We begin with a table of 8 crystals that contain scandium, giving the minimum direct gap and elastic constant C11 of each as calculated with LDA in the program VASP.

| crystal | minimum direct gap (eV) | C11 (GPa) |
|---|---|---|
| ScAlO3 (R-3) | 4.5 | 387.64 |
| YSc2InN4 (P4/mmm) | 0.5 | 381.67 |
| ScGaIn2O6 (R3) | 2.7 | 328.37 |
| ScInO3 (R-3) | 3.6 | 320.58 |
| ScInN2 (P3m1) | 1.6 | 238.44 |
| ScGaCu2O4 (P-3m1) | 1.7 | 233.95 |
| ScPdSb (half-Heusler) | 1.3 | 176.09 |
| Cs2NaScF6 (Fm-3m) | 7.1 | 85.57 |

At one end of the range of elastic constants C11 stands ScAlO3, with 387.64 GPa. At the other end is Cs2NaScF6, with 85.57 GPa. Knowing the elastic constant C11 of a crystal in this table tells us little about its minimum direct gap.